Below are the density of states near the Fermi level and change in volume per atom of 15 point defects in crystals that contain aluminium. The calculations used PBEsol as implemented in the unnamed plane-wave code.

| crystal | crystal structure | defect | DOS within 0.4 eV of the Fermi level (states/eV per atom) | change in volume (%) |
|---|---|---|---|---|
| AlPt3 | Cu3Au type | Cd-doped, cell of 32 atoms | 0.628 | 1.08 |
| AlPd | CsCl type | Pt-doped, cell of 32 atoms | 0.337 | 0.11 |
| Ti2AlN | P6_3/mmc | Si-doped, cell of 32 atoms | 0.433 | −0.97 |
| TaNbAl6 | Cmmm | W-doped, −0.75% biaxial strain in the (010) plane, cell of 32 atoms | 0.183 | −0.53 |
| Ti4NbAl2C3 | R3m | 6.25% V | 0.346 | −0.85 |
| Al4CuPt3 | R3 | 6.25% Sn | 0.245 | 1.92 |
| AlCu | C2/m | Hg-doped, cell of 30 atoms | 0.201 | 1.35 |
| ScAl3 | Cu3Au type | 12.5% Ti | 0.330 | −1.19 |
| Nb2AlC | P6_3/mmc | 5.56% Sn | 0.360 | 0.50 |
| Al2Cu3Pt5 | C2/m | 6.67% Zn | 0.478 | −0.26 |
| TiAl | P4/mmm | 6.25% Zr | 0.867 | 1.23 |
| AlAgTe2 | Pm | Cd-doped, cell of 32 atoms | 0.433 | 0.82 |
| Ta2NbAl12W | Pmmm | Cd-doped, cell of 32 atoms | 0.199 | 0.97 |
| BaAl4 | I4/mmm | 3.12% Si | 0.298 | −0.39 |
| TiAl3 | I4/mmm | 12.5% V | 0.403 | −0.86 |

Of all entries, TiAl with 6.25% Zr has the highest density of states near the Fermi level (0.867 states/eV per atom) and W-doped TaNbAl6 the lowest density of states near the Fermi level (0.183 states/eV per atom). Sorting the rows by change in volume per atom leaves the density of states near the Fermi level without any recognisable pattern. The 4 crystals that contain titanium have a mean density of states near the Fermi level of 0.512 states/eV per atom, the others a mean of 0.336 states/eV per atom.